**Table of Young's modulus and mean nearest-neighbour distance for crystals that contain aluminium**

Here are 12 crystals that contain aluminium. For each I give the Young's modulus and mean nearest-neighbour distance as I calculated them at the SevenNet-0 level with SevenNet. Whether all these crystals can be made is not something these calculations reveal, and some of them exist only on paper.

```json
[
  {"crystal": "ZrTaAlC3 (C2/c)", "Young's modulus (GPa)": 343.4, "mean nearest-neighbour distance (Å)": 2.209},
  {"crystal": "Al5B3N8 (Pm)", "Young's modulus (GPa)": 276.1, "mean nearest-neighbour distance (Å)": 1.696},
  {"crystal": "Mn4AlGaB4 (C2/m)", "Young's modulus (GPa)": 172.5, "mean nearest-neighbour distance (Å)": 2.005},
  {"crystal": "AlCo4Si (P-6m2)", "Young's modulus (GPa)": 165.7, "mean nearest-neighbour distance (Å)": 2.325},
  {"crystal": "Sc3Al2InN6 (P3m1)", "Young's modulus (GPa)": 143.8, "mean nearest-neighbour distance (Å)": 2.010},
  {"crystal": "Al2CoCu (Pmc2_1)", "Young's modulus (GPa)": 103.3, "mean nearest-neighbour distance (Å)": 2.462},
  {"crystal": "TiAl2Co2Ni (P-4m2)", "Young's modulus (GPa)": 102.3, "mean nearest-neighbour distance (Å)": 2.398},
  {"crystal": "Al2In3BAs6 (Cm)", "Young's modulus (GPa)": 60.0, "mean nearest-neighbour distance (Å)": 2.400},
  {"crystal": "Al2In4SbAs4P (P1)", "Young's modulus (GPa)": 53.1, "mean nearest-neighbour distance (Å)": 2.525},
  {"crystal": "Zr2HfTi3Al2Ni (Amm2)", "Young's modulus (GPa)": 49.5, "mean nearest-neighbour distance (Å)": 2.694},
  {"crystal": "Li5Al4 (P-3m1)", "Young's modulus (GPa)": 42.3, "mean nearest-neighbour distance (Å)": 2.736},
  {"crystal": "AlGaTlSb3 (Imm2)", "Young's modulus (GPa)": 35.7, "mean nearest-neighbour distance (Å)": 2.738}
]
```

As far as I can see, Young's modulus tends to drop as mean nearest-neighbour distance rises in this set. One case that goes against this is ZrTaAlC3 and Mn4AlGaB4: ZrTaAlC3 has the larger mean nearest-neighbour distance of the two (2.209 Å against 2.005 Å), yet its Young's modulus of 343.4 GPa is higher than the 172.5 GPa of Mn4AlGaB4.